Calculated effective electron mass, effective hole mass and band gap for 10 crystals that contain phosphorus are tabulated here. Method: PBE+D3(BJ), program: CP2K. The crystal structures had been relaxed with PBEsol before these calculations. The mean atomic mass is not a calculated result. It follows from the formula.

| crystal | mean atomic mass (u) | electron mass (mₑ) | hole mass (mₑ) | band gap (eV) |
|---|---|---|---|---|
| Cs4Si2As3P (Cm) | 84 | 0.56 | 0.66 | 1.08 |
| Cs2SiAsP (Ima2) | 80 | 0.54 | 0.66 | 1.13 |
| AlIn5As3P3 (P3m1) | 77 | 0.03 | 0.09 | 0.35 |
| In7AsP6 (R3m) | 76 | 0.04 | 0.11 | 0.33 |
| Al4Ga2As5P (P3m1) | 54 | 0.10 | 0.22 | 1.06 |
| AlGa5As2P4 (Cm) | 54 | 0.13 | 0.19 | 1.36 |
| Al4InAs3P2 (R3m) | 51 | 0.36 | 0.28 | 0.84 |
| AlGaInP3 (Imm2) | 51 | 0.16 | 0.24 | 1.50 |
| Ga3BP4 (P-43m) | 43 | 0.29 | 0.31 | 1.19 |
| Li3P (P6_3/mmc) | 13 | 0.28 | 0.65 | 0.72 |

As a rule, though not without exceptions, a crystal with a larger effective hole mass also has a larger effective electron mass. Li3P and Al4InAs3P2 run against this: Li3P has the larger effective hole mass (0.65 mₑ against 0.28 mₑ), yet its effective electron mass is smaller, 0.28 mₑ against 0.36 mₑ. Averaged over the 5 crystals that contain aluminium, the effective hole mass is 0.20 mₑ, against 0.48 mₑ for the remaining ones. With almost equal effective hole mass, 0.66 mₑ for Cs2SiAsP and 0.65 mₑ for Li3P, the two still differ clearly in effective electron mass, at 0.54 mₑ and 0.28 mₑ. Band gaps from PBE+D3(BJ) are usually smaller than measured ones.